### Calculated defect formation energy and maximum shift of a host atom of point defects in crystals that contain sulfur

Here we collect calculated values of the defect formation energy and maximum shift of a host atom for 11 point defects in crystals that contain sulfur. Every value comes from PBEsol calculations run in SIESTA 5.4.2.

| crystal | crystal structure | defect | defect formation energy (eV) | max. shift of a host atom (Å) |
|---|---|---|---|---|
| LaS | rock salt | La vacancy, cell of 31 atoms | −1.599 | 0.01 |
| Cd5HgS6 | P3m1 | Hg-on-Cd antisite (site 3 of 5), cell of 36 atoms | 0.531 | 0.03 |
| In2Ni3S2 | R-3m | In vacancy (8-fold site), cell of 27 atoms | 1.787 | 0.05 |
| CuS2 | Pa-3 | Cu vacancy, cell of 23 atoms | 0.216 | 0.06 |
| Sn6Te2SeS3 | C2/m | Se-on-S antisite (site 2 of 2), cell of 24 atoms | 0.171 | 0.06 |
| SnSeS | – | Se-on-Sn antisite, sheet, cell of 36 atoms | 1.804 | 0.08 |
| Sb2S3 | – | Sb-on-S antisite (1-fold site), sheet, cell of 30 atoms | 1.403 | 0.21 |
| PbS | rock salt | O interstitial, cell of 33 atoms | −0.370 | 0.50 |
| Zn3P2S8 | P-4n2 | Zn vacancy (site 1 of 2), cell of 25 atoms | 2.718 | 0.72 |
| ZnHg3Se2S2 | Pmm2 | Se vacancy, cell of 31 atoms | 2.381 | 0.86 |
| Hf2SnS6 | – | Hf vacancy, sheet, cell of 26 atoms | 7.222 | 1.20 |

Of the crystals listed, the Hf vacancy in Hf2SnS6 has the highest defect formation energy (7.222 eV) and the La vacancy in LaS the lowest (−1.599 eV). As a general trend, a crystal with a higher defect formation energy tends to have a larger maximum shift of a host atom too. The trend does not hold for the In vacancy in In2Ni3S2 and the O interstitial in PbS. Although the defect formation energy of the In vacancy in In2Ni3S2 is higher (1.787 eV against −0.370 eV), its maximum shift of a host atom of 0.05 Å is smaller than the 0.50 Å of the O interstitial in PbS. All defects considered here are neutral. Their energies are given for atoms exchanged with the pure elements.